# Table of lattice parameter c and lattice parameter b for crystals of space group Pmma that contain tungsten

For this part of the report, 8 crystals of space group Pmma that contain tungsten were calculated with SevenNet-l3i5 in SevenNet 0.13.0, and their lattice parameter c and lattice parameter b are given in the table.

```
crystal  c (Å)  b (Å)
IrW       4.86  2.786
WGe       4.42  3.129
WMoN2     4.94  2.853
LiW       5.26  2.588
PtW       4.97  2.761
VWO5      6.10  3.772
AgW       5.17  2.747
CuW       4.77  2.682
```

No clear relation between lattice parameter c and lattice parameter b could be seen in this table. At the top end, the lattice parameter c of VWO5 was 6.10 Å. At the bottom end was WGe, with a lattice parameter c of 4.42 Å.